## Calculated density, volume per atom and formation energy of crystals that contain tellurium

Listed are 13 crystals that contain tellurium with their density, volume per atom and formation energy, as calculated by rev-vdW-DF2 in VASP 6.6.1.

| crystal | structure | density (g/cm³) | volume per atom (Å³) | formation energy (eV/atom) |
|---|---|---|---|---|
| GaInTeSe | R3m | 5.37 | 30.256 | -0.40 |
| TiMoTeSe3 | P2_1/m | 6.37 | 22.082 | -0.80 |
| Mn2Ge2TeSe3 | Pm | 5.79 | 22.229 | -0.16 |
| Hf2Mo2Te7Se | Pm | 7.81 | 26.964 | -0.50 |
| HfCrTe2S2 | P2/m | 6.55 | 23.244 | -0.78 |
| MoSnTe2Se2 | P-6m2 | 6.91 | 25.143 | -0.16 |
| HfNbTe4 | P2/m | 7.78 | 27.804 | -0.60 |
| V3WTe2Se6 | P3m1 | 6.88 | 21.440 | -0.56 |
| Cd4TeSe2S | P4mm | 6.63 | 24.022 | -0.43 |
| CoTe2 | P6_3/mmc | 7.52 | 23.126 | -0.07 |
| VWMo2Te8 | Pmm2 | 7.96 | 25.152 | -0.20 |
| TaMo3Te7Se | P3m1 | 7.96 | 25.036 | -0.30 |
| Sn4TeSeS2 | Pm | 5.65 | 27.402 | -0.46 |

Of the crystals listed, GaInTeSe has the largest volume per atom, at 30.256 Å³, and V3WTe2Se6 the smallest, at 21.440 Å³. No clear relation between the density and the volume per atom is found in this table. The relation used is density = mean atomic mass / volume per atom. In units of u and Å³, the quotient times 1.6605 gives the density in g/cm³.